Survey of work function and surface energy across films with (0001) faces that contain tin

Listed below are 9 films with (0001) faces that contain tin together with their work function and surface energy, each obtained from a PBE calculation in GPAW.

| crystal | crystal structure | film | work function (eV) | surface energy (J/m²) |
|---|---|---|---|---|
| Sn3N4(0001) | P6_3/m | 8.7 Å | 5.7 | 1.542 |
| Ni3Sn(0001) | P6_3/mmc | 8.5 Å | 4.7 | 1.376 |
| Cu3Sn(0001) | P6_3/mmc | 8.6 Å | 4.4 | 0.872 |
| Mn3Sn(0001) | P6_3/mmc | 8.6 Å | 4.4 | 1.564 |
| Ti3Sn(0001) | P6_3/mmc | 9.5 Å | 4.3 | 1.533 |
| WSn2(0001) | P6_222 | 10.0 Å | 4.2 | 0.872 |
| HfSn2(0001) | P6_222 | 12.8 Å | 4.0 | 1.175 |
| Sn3Bi2(0001) | P-3m1 | 7.0 Å | 3.8 | 0.183 |
| Li5Sn2(0001) | R-3m | 19.8 Å | 3.5 | 0.700 |

On balance, a larger work function goes with a higher surface energy in this set. Ni3Sn(0001) and Mn3Sn(0001) illustrate an exception: the work function of Ni3Sn(0001) (4.7 eV) is larger than that of Mn3Sn(0001) (4.4 eV), but the surface energy of Ni3Sn(0001) (1.376 J/m²) is lower than that of Mn3Sn(0001) (1.564 J/m²). Of the crystals listed, Mn3Sn(0001) has the highest surface energy, at 1.564 J/m², and Sn3Bi2(0001) the lowest surface energy, at 0.183 J/m².